The lattice parameter c, mean nearest-neighbour distance, density and maximum zone-centre phonon frequency without LO shift of 6 crystals with the hcp structure are listed in the table below. All values were calculated at the EAM level with LAMMPS.

| crystal | c (Å) | mean nearest-neighbour distance (Å) | density (g/cm³) | max. phonon at Γ, no LO shift (cm⁻¹) |
|---|---|---|---|---|
| Co | 4.06 | 2.4954 | 8.78 | 320.70 |
| Ru | 4.29 | 2.6522 | 12.36 | 317.85 |
| Re | 4.46 | 2.7395 | 21.02 | 249.21 |
| Pd | 4.56 | 2.7389 | 11.92 | 204.68 |
| Au | 4.76 | 2.8760 | 19.20 | 117.09 |
| Pb | 5.77 | 3.4890 | 11.31 | 71.36 |

The order of the crystals by maximum zone-centre phonon frequency without LO shift is in every case the reverse of their order by lattice parameter c. The smallest lattice parameter c is obtained for Co, with 4.06 Å, and the largest for Pb, with 5.77 Å.